### Table of band gaps for crystals of space group C2 that contain sulfur

Here are 6 crystals of space group C2 that contain sulfur with their band gaps. The values come from PW91 calculations run in GPAW. Structures: relaxed earlier with PBEsol, then used as they were. The mean atomic mass column isn't a calculated result. It follows directly from the formula.

```
crystal,mean atomic mass (u),band gap (eV)
HfTiSe2S2,74.7,1.33
ZrHfSe2S2,82.0,1.61
Ge2Se3S,69.0,1.52
Ge2SeS3,53.4,2.04
HfSnSe2S2,86.5,1.02
Sn2Se3S,84.4,1.20
```

The largest band gap belongs to Ge2SeS3 (2.04 eV), the smallest to HfSnSe2S2 (1.02 eV). Band gap and mean atomic mass tend to move in opposite directions here. The crystals with a larger band gap mostly show a lower mean atomic mass. This does not hold for ZrHfSe2S2 and HfTiSe2S2, though: the band gap of ZrHfSe2S2 is larger (1.61 eV compared with 1.33 eV), yet its mean atomic mass is higher than that of HfTiSe2S2 (82.0 u compared with 74.7 u).